Each of the 10 films that contain bismuth in the table was calculated with LAK using VASP, and the columns give their electron affinity, minimum direct gap and ionisation energy. Before these calculations, the structures were relaxed with a different method, r2SCAN.

| crystal | crystal structure | film | electron affinity (eV) | minimum direct gap (eV) | ionisation energy (eV) |
|---|---|---|---|---|---|
| Ca2AuBi(110) | Heusler | 5.3 Å | 3.09 | 0.51 | 3.3 |
| KMgBi(100) | P4/nmm | 12.2 Å | 3.04 | 0.50 | 3.5 |
| InBiTe2(11-20) | R-3m | 9.0 Å | 3.76 | 0.53 | 4.1 |
| TiCoBi(110) | half-Heusler | 4.2 Å | 3.81 | 0.56 | 4.1 |
| KBiS2(11-20) | R-3m | 10.2 Å | 2.95 | 1.56 | 4.5 |
| Ge2BiSbTe5(010) | Cm | 12.1 Å | 3.86 | 0.73 | 4.5 |
| Al2InBi2As(010) | Cm | 8.9 Å | 3.57 | 1.09 | 4.6 |
| Al3GaBiAs3(11-20) | R3m | 10.3 Å | 4.02 | 1.18 | 4.8 |
| BiSI(010) | Pnma | 6.2 Å | 4.01 | 1.83 | 5.8 |
| MgBi2O6(100) | P4_2/mnm | 9.7 Å | 7.24 | 0.98 | 8.2 |

- On the whole, the ionisation energy is higher where the minimum direct gap is larger.
- KBiS2(11-20) and MgBi2O6(100) go against this trend. KBiS2(11-20) has the larger minimum direct gap of the two (1.56 eV against 0.98 eV), yet its ionisation energy, 4.5 eV, is lower than that of MgBi2O6(100), 8.2 eV.
- The ionisation energy ranges from 3.3 eV for Ca2AuBi(110) to 8.2 eV for MgBi2O6(100).